**Calculated band gap, ionisation energy and electron affinity of films with (001) faces**

The values below are calculated, not measured. They give the band gap, ionisation energy and electron affinity of 9 films with (001) faces, from PBE+D3 runs in VASP. The structures used here come from an earlier relaxation with PBEsol.

```
crystal        crystal structure                     film  band gap (eV)  ionisation energy (eV)  electron affinity (eV)
Mg2Cd3O5(001)                  –  12 Å, Mg at the surface          0.592                     4.9                     4.3
Sr2Cd3O5(001)                  –  12 Å, Sr at the surface          0.681                     3.0                     2.3
SiGe7(001)                  C2/m          8.0 Å, H-capped          1.118                     4.5                     3.4
SnS2(001)                  Fd-3m                    5.2 Å          1.334                     5.9                     4.5
Ba2PbO4(001)              I4/mmm                    6.6 Å          1.636                     3.8                     2.1
TeO2(001)               P4_32_12                    9.3 Å          2.465                     5.2                     2.7
Al2O3(001)                  C2/m                   21.9 Å          2.850                     6.6                     3.7
SiO2(001)               P4_12_12                    7.0 Å          3.610                     8.1                     4.5
K4NaCl5(001)                I4/m                   12.3 Å          5.013                     6.2                     1.2
```

The table shows a trend. When the ionisation energy is higher, the band gap is mostly larger too. Among the departures from this tendency is Mg2Cd3O5(001). Its ionisation energy of 4.9 eV exceeds the 3.8 eV of Ba2PbO4(001), whereas its band gap (0.592 eV) is smaller than the 1.636 eV found for Ba2PbO4(001).